Below are calculated values of the band gaps for 6 crystals that contain indium. The method throughout was WC, run in Elk. The geometries used here come from an earlier relaxation with PBEsol. No calculation was needed for the mean atomic mass, which is fixed by the formula.

```
crystal             mean atomic mass (u)  band gap (eV)
InAu3 (Fm-3m)                        176            0.0
AlGa2InBi2As2 (Pm)                   106            0.0
YInN2 (P4/mmm)                        58            0.0
ScInN2 (R-3m)                         47            1.8
InAlN2 (P4/mmm)                       42            1.3
Al3InN4 (I4/mmm)                      31            2.3
```

There is a general tendency in the table for a larger band gap to go with a lower mean atomic mass, although it does not hold for every pair. Compare ScInN2 and InAlN2. Although ScInN2 has the larger band gap (1.8 eV, with 1.3 eV for InAlN2), its mean atomic mass is higher, at 47 u against 42 u.